### Table of formation energy and volume per atom for crystals of three elements

The formation energy and volume per atom of 10 crystals of three elements are listed below. They were computed with GPAW, using PBE.

```
crystal,structure,formation energy (eV/atom),volume per atom (Å³)
Ga3InSb4,Pmm2,-0.15,31.42
CdHg5S6,C2,-0.23,26.04
CaCd2P2,P-3m1,-0.60,22.71
Sr2Zn5Ag5,P6mm,-0.21,20.74
Mg3ZnSe4,Cmmm,-1.02,20.53
GeSn3C2,P3m1,0.73,20.31
LiCu3Sn2,P-3m1,0.02,18.64
HfNbGa4,Pmmm,-0.20,17.38
Ru2AsP,Pmc2_1,-0.39,14.73
ZrSiO4,I-4m2,-2.82,11.66
```

In this table, the volume per atom and the formation energy show no clear relation.